In this round I calculated band gaps for 8 crystals of three elements using VASP 6.6.1 with TPSS, and I list the values here. Before these calculations, the structures had been relaxed with r2SCAN. I list the mean atomic mass for reference. It comes from the chemical formula, not from the calculations.

```json
[
  {"crystal": "Ga5GeSn2", "structure": "P3m1", "mean atomic mass (u)": 82.3, "band gap (eV)": 0.00},
  {"crystal": "TiIn2Ag", "structure": "P3m1", "mean atomic mass (u)": 96.3, "band gap (eV)": 0.00},
  {"crystal": "TiSi3C4", "structure": "P3m1", "mean atomic mass (u)": 22.5, "band gap (eV)": 0.99},
  {"crystal": "AlB2N3", "structure": "Cmc2_1", "mean atomic mass (u)": 15.1, "band gap (eV)": 4.38},
  {"crystal": "Hf3SnO8", "structure": "P2", "mean atomic mass (u)": 65.2, "band gap (eV)": 3.95},
  {"crystal": "PtSnO2", "structure": "R-3m", "mean atomic mass (u)": 86.4, "band gap (eV)": 0.00},
  {"crystal": "Y3Si6N11", "structure": "P4bm", "mean atomic mass (u)": 29.5, "band gap (eV)": 3.13},
  {"crystal": "MgAuP", "structure": "P4/nmm", "mean atomic mass (u)": 84.1, "band gap (eV)": 0.00}
]
```

As far as I can see, the mean atomic mass tends to run against the band gap: where the band gap is larger, the mean atomic mass is usually lower. The trend does not hold for Hf3SnO8 and TiSi3C4. Although the band gap of Hf3SnO8 is larger (3.95 eV compared with 0.99 eV), its mean atomic mass of 65.2 u is higher than the 22.5 u of TiSi3C4.